# Crystals that contain zinc: formation energy and band gap

Listed in this table are 14 crystals that contain zinc, together with their formation energy and band gap. All values were calculated with PBE using VASP.

| crystal | structure | formation energy (eV/atom) | band gap (eV) |
|---|---|---|---|
| HfZnO3 | C2/m | -2.65 | 3.43 |
| Zn2Hg2Te3Se | R3m | -0.31 | 0.00 |
| Zn2CdS3 | I-4m2 | -0.73 | 1.54 |
| Zr4ZnPbC2 | P-6m2 | -0.65 | 0.00 |
| Zn2BrN | P3m1 | -0.18 | 0.16 |
| Zn3Ag3Sn2 | Pmm2 | 0.05 | 0.00 |
| Mg3ZnO4 | P4/mmm | -2.37 | 2.46 |
| ZnCdSn2Sb4 | Ama2 | -0.03 | 0.00 |
| ZnSnN2 | Pm | 0.13 | 0.00 |
| Zn5Ga | R32 | 0.04 | 0.00 |
| Zn2Pb2TeS3 | P3m1 | -0.45 | 0.88 |
| SrLaNbZnO6 | F-43m | -2.69 | 2.55 |
| K4ZnSeC | R3m | 0.00 | 0.00 |
| ZnAl3 | Cu3Au type | 0.02 | 0.00 |

As a rule, the formation energy and the band gap move in opposite directions in this table, although individual crystals may depart from this. An exception is found in Zn2BrN and Zr4ZnPbC2. The formation energy of Zn2BrN is higher (-0.18 eV/atom against -0.65 eV/atom), but its band gap, at 0.16 eV, is larger than that of Zr4ZnPbC2, at 0.00 eV.

Band gaps calculated with PBE are usually smaller than the measured values. Some of these crystals exist only on paper, and calculations of this type do not indicate whether all of them can be produced.